Here are 11 sheets that contain zinc with their band gap, electron affinity and ionisation energy, all calculated with HSE06@PBE in GPAW. These values use structures that I first relax with PBE.

| crystal | band gap (eV) | electron affinity (eV) | ionisation energy (eV) |
|---|---|---|---|
| ZnH2O2 | 4.255 | 1.4 | 5.6 |
| ZnHgCl4 | 3.763 | 4.6 | 8.4 |
| ZnSiCl6 | 5.281 | 3.3 | 8.6 |
| Zn3Si2GeCl18 | 3.724 | 4.9 | 8.6 |
| Zn3SiGe2Cl18 | 3.769 | 4.9 | 8.7 |
| ZnGeCl6 | 3.889 | 4.9 | 8.8 |
| ZnCd2Cl6 | 5.309 | 3.6 | 8.9 |
| Ca2ZnCl6 | 5.707 | 3.2 | 8.9 |
| MgZnCd2Cl8 | 5.443 | 3.5 | 9.0 |
| MgZnCl4 | 5.982 | 3.0 | 9.0 |
| Mg2ZnCl6 | 6.231 | 2.8 | 9.0 |

The mean electron affinity is 4.9 eV among the crystals that contain germanium (there are 3) and 3.2 eV among the others. On the whole, the electron affinity falls as the band gap rises: where the band gap is larger, the electron affinity tends to be smaller. Ca2ZnCl6 and ZnH2O2 go against this: Ca2ZnCl6 has the larger band gap (5.707 eV against 4.255 eV), yet its electron affinity is larger, 3.2 eV against 1.4 eV.